**Lattice parameter c and band gap in crystals with the wurtzite structure that contain germanium**

What follows is a table of 7 crystals with the wurtzite structure that contain germanium. For each, the lattice parameter c and band gap come from calculations with PBEsol, carried out in GPAW 26.7.0.

```
crystal  c (Å)  band gap (eV)
GeC       5.31           2.26
GeSe      5.68           0.50
SiGe      6.46           0.35
GeTe      6.01           0.21
RhGe      6.33           0.00
GeSn      7.08           0.00
GePb      7.32           0.00
```

The lattice parameter c and the band gap are broadly linked in an inverse way, in that crystals with a larger lattice parameter c mostly show a smaller band gap. Compare SiGe and GeTe: the lattice parameter c is larger for SiGe (6.46 Å, against 6.01 Å), while the band gap is larger (0.35 eV, against 0.21 eV). The band gaps that PBEsol produces are typically somewhat smaller than measured values.